I run PBEsol calculations in the unnamed plane-wave code for 11 crystals of space group P2_1/c that contain oxygen, and the table shows the resulting mean nearest-neighbour distance, Poisson's ratio and shear modulus.

| crystal | mean nearest-neighbour distance (Å) | Poisson's ratio | shear modulus (GPa) |
|---|---|---|---|
| RbCOF3 | 1.599 | 0.3334 | 6 |
| Ca2SnO4 | 2.052 | 0.2665 | 22 |
| Ca2GeO4 | 1.915 | 0.2970 | 35 |
| BaCaO4 | 1.797 | 0.3093 | 36 |
| CaMgO4 | 1.713 | 0.3334 | 42 |
| Ca2SiO4 | 1.826 | 0.3001 | 43 |
| SrMgO4 | 1.730 | 0.2989 | 48 |
| CaBeO4 | 1.663 | 0.3125 | 58 |
| ZrHfO4 | 2.085 | 0.3017 | 99 |
| TiO2 | 1.909 | 0.2786 | 102 |
| GeSnO4 | 1.920 | 0.2816 | 118 |

The mean nearest-neighbour distance and the Poisson's ratio mostly run against each other. A larger mean nearest-neighbour distance usually comes with a lower Poisson's ratio. ZrHfO4 and TiO2 go against this: ZrHfO4 has the larger mean nearest-neighbour distance (2.085 Å against 1.909 Å), yet its Poisson's ratio is higher, 0.3017 against 0.2786. Take Ca2SiO4 1.826 Å, Ca2GeO4 1.915 Å, Ca2SnO4 2.052 Å: one element moves down its group, and each step raises the mean nearest-neighbour distance. RbCOF3 has the smallest mean nearest-neighbour distance, 1.599 Å, and ZrHfO4 the largest, 2.085 Å.